The table lists the volume per atom and density of 14 elemental crystals, calculated with RPBE in VASP 6.6.1.

| crystal | volume per atom (Å³) | density (g/cm³) |
|---|---|---|
| Rb (hcp) | 101.4 | 1.40 |
| Rb (I4/mmm) | 95.4 | 1.49 |
| Yb (fcc) | 38.3 | 7.50 |
| Y (fcc) | 33.9 | 4.35 |
| Y (P6/mmm) | 33.8 | 4.37 |
| Zr (diamond) | 32.4 | 4.67 |
| Sn (Immm) | 28.9 | 6.82 |
| Sc (hcp) | 25.6 | 2.91 |
| Mg (fcc) | 23.8 | 1.70 |
| Rh (diamond) | 21.5 | 7.94 |
| Ge (P6/mmm) | 19.9 | 6.07 |
| Nb (Pm-3n) | 18.9 | 8.17 |
| Pd (Pm-3n) | 16.2 | 10.89 |
| Cr (hcp) | 12.2 | 7.09 |

The highest density belongs to Pd (10.89 g/cm³), the lowest to Rb (hcp) (1.40 g/cm³). The density mostly falls as the volume per atom rises: a larger volume per atom tends to come with a lower density.

Yb goes against this: its volume per atom is larger than that of Mg (38.3 Å³ against 23.8 Å³), yet its density is higher (7.50 g/cm³ against 1.70 g/cm³). Yb takes up more room per atom than Mg, yet is denser. The reason is its mean atomic mass, 173 u against 24 u. Densities from RPBE are usually slightly too low, since its volumes are slightly larger than measured.